Volume per atom and band gap across a set of crystals that contain gallium

The table below gives the volume per atom and band gap of 19 crystals that contain gallium, calculated with PBE+D3(BJ) in GPAW.

| crystal | volume per atom (Å³) | band gap (eV) |
|---|---|---|
| ScGaCl6 (R3) | 24.431 | 3.236 |
| Al4GaAs5 (Imm2) | 22.890 | 1.445 |
| Ga3AsP2 (Imm2) | 21.450 | 1.224 |
| AlGa3Se4 (P3m1) | 24.775 | 1.165 |
| AlGa2InSe4 (P3m1) | 25.673 | 0.873 |
| Ga4TeSe3 (P2/m) | 26.002 | 0.565 |
| GaCuI4 (C2/m) | 30.682 | 0.000 |
| GaAsTeSe2 (R3m) | 23.203 | 0.000 |
| GaInBi2 (P-4m2) | 34.985 | 0.000 |
| Ga2InAs3 (I-4m2) | 24.849 | 0.000 |
| LiGaSeS (P-6m2) | 22.463 | 0.000 |
| AlGa2SbAs2 (P3m1) | 24.867 | 0.000 |
| Zn2Ga2S5 (P-3m1) | 17.404 | 0.000 |
| GaInSbAs (Pmm2) | 28.644 | 0.000 |
| GaSe (rock salt) | 20.195 | 0.000 |
| Al2Ga (CdI2 type) | 16.414 | 0.000 |
| GaInSb2 (P-4m2) | 31.631 | 0.000 |
| NbGaSe4 (P2/m) | 21.995 | 0.000 |
| LiGaSb2Se5 (P3m1) | 22.715 | 0.000 |

For this set of crystals, band gap and volume per atom appear to be unrelated.

These results do not tell us whether each crystal can be made. Some of them exist only as calculations.